# Calculated values of band gaps for crystals of space group Cmc2_1

The following table gives the band gaps for 11 crystals of space group Cmc2_1. These values come from TPSS calculations carried out in VASP. The crystal structures had been relaxed with PBEsol before these calculations. No calculation enters the mean atomic mass, which is fixed by the chemical formula.

```
crystal   mean atomic mass (u)  band gap (eV)
SiC                         20           0.00
GeSn3C2                     75           0.00
Si3GeC2                     30           0.00
GePb3C2                    120           0.00
SiGe                        50           0.34
Ag5BiS4                     88           0.57
Ag5SbS4                     79           0.73
Ag5AsS4                     74           0.84
Ag5PS4                      70           0.87
Ga2InN3                     49           0.97
Ba2YGaS5                    66           1.78
```

Ordering the crystals by mean atomic mass does not produce a recognizable trend in the band gap. Along the series Ag5PS4 0.87 eV, Ag5AsS4 0.84 eV, Ag5SbS4 0.73 eV, Ag5BiS4 0.57 eV, each step down the group lowers the band gap. Averaged over the 4 crystals that contain carbon, the band gap is 0.00 eV, against 0.87 eV for the other crystals.